Computed bulk modulus, Young's modulus and minimum optical phonon frequency for crystals of space group Cmmm

For each of 10 crystals of space group Cmmm, the table gives the bulk modulus, Young's modulus and minimum optical phonon frequency, computed with PET-OMat-S using the UPET 0.3.1 code.

```
crystal,bulk modulus (GPa),Young's modulus (GPa),min. optical phonon at Γ (cm⁻¹)
Ti8CN7,274.03,410.0,147.5
Ti3TaO8,213.37,264.2,100.3
Ti8CN3,194.47,300.0,161.5
HfNbCo4Si4,192.36,251.0,91.5
AlMo,173.44,194.4,64.1
Fe4Co3Pt,171.51,151.5,78.1
YNbO4,165.39,185.2,-216.7
Mn3Co2Ni,160.91,207.7,130.4
Al4Ni3Ag,140.93,154.1,97.9
In2CoAu,86.33,82.6,-37.7
```

On the whole, crystals with a higher Young's modulus also have a higher minimum optical phonon frequency, though the rule is not strict. One pair that breaks the pattern is AlMo and Al4Ni3Ag. Although AlMo has a higher Young's modulus (194.4 GPa, compared with 154.1 GPa for Al4Ni3Ag), its minimum optical phonon frequency is lower (64.1 cm⁻¹, compared with 97.9 cm⁻¹). No crystal in the table has a minimum optical phonon frequency above that of Ti8CN3, which comes to 161.5 cm⁻¹, and none falls below that of YNbO4, at -216.7 cm⁻¹.

A negative entry among the phonon frequencies below should be read as an imaginary frequency. Its presence means that this form of the structure is not stable.